## Mean nearest-neighbour distance and lattice parameter b of crystals of space group Pbcn that contain oxygen: calculated values

In the table, calculated values of the mean nearest-neighbour distance and lattice parameter b are given for 10 crystals of space group Pbcn that contain oxygen. The calculations were performed with VASP at the r2SCAN level.

```
crystal  mean nearest-neighbour distance (Å)  b (Å)
PbO2                                   2.140   5.96
Y2O3                                   2.235   5.76
ZrO2                                   2.047   5.72
WO2                                    2.003   5.70
In2O3                                  2.146   5.53
VO2                                    1.827   5.38
Sc2O3                                  2.073   5.35
GeO2                                   1.869   5.33
Ga2O3                                  1.941   5.01
Al2O3                                  1.857   4.80
```

Crystals with a larger lattice parameter b tend to have a larger mean nearest-neighbour distance as well. A departure from this tendency is seen for VO2 and Ga2O3. Although the lattice parameter b of VO2 (5.38 Å) is larger than that of Ga2O3 (5.01 Å), its mean nearest-neighbour distance is smaller, at 1.827 Å against 1.941 Å. The largest mean nearest-neighbour distance in the table is found for Y2O3 (2.235 Å), and the smallest for VO2 (1.827 Å).